Here are the formation energy, Young's modulus and elastic constant C12 I calculated for 12 crystals that contain zinc, using SevenNet-l3i5 as implemented in SevenNet 0.13.0.

| crystal | structure | formation energy (eV/atom) | Young's modulus (GPa) | C12 (GPa) |
|---|---|---|---|---|
| ZnSiO3 | R3c | -1.9912 | 315 | 194.4 |
| Mg4Zn3O7 | R-3m | -2.0991 | 201 | 99.1 |
| ZrZnO3 | R3c | -2.4943 | 154 | 121.2 |
| MgZnCdO3 | P3m1 | -1.6402 | 152 | 111.0 |
| Mg2Zn5SeS6 | R3m | -0.9474 | 65 | 45.9 |
| ZnSn3O4 | Pm-3m | -0.8335 | 63 | 117.4 |
| CaZnCdO3 | P3m1 | -1.6980 | 61 | 76.2 |
| ZnSe | zinc blende | -0.7177 | 56 | 50.1 |
| Zn5Te2Se2S | R3m | -0.5990 | 51 | 40.3 |
| MgZn2CdSe4 | P3m1 | -0.8046 | 45 | 38.0 |
| ZnCd2Se2S | I-4m2 | -0.6581 | 45 | 28.9 |
| Rb2ZnPtCl6 | P-3m1 | -1.2661 | 13 | 11.7 |

The elastic constant C12 and the Young's modulus broadly go together here, so that a higher elastic constant C12 usually comes with a higher Young's modulus. Not every pair fits, though. ZnSn3O4 has an elastic constant C12 of 117.4 GPa and Mg4Zn3O7 one of 99.1 GPa, so ZnSn3O4 is the one with the higher elastic constant C12, and still its Young's modulus of 63 GPa is lower than the 201 GPa of Mg4Zn3O7.

ZnSiO3 comes out with the highest elastic constant C12 in the table (194.4 GPa), and Rb2ZnPtCl6 with the lowest elastic constant C12 (11.7 GPa). The 6 crystals that contain oxygen have a mean elastic constant C12 of 119.9 GPa, while the others average 35.8 GPa.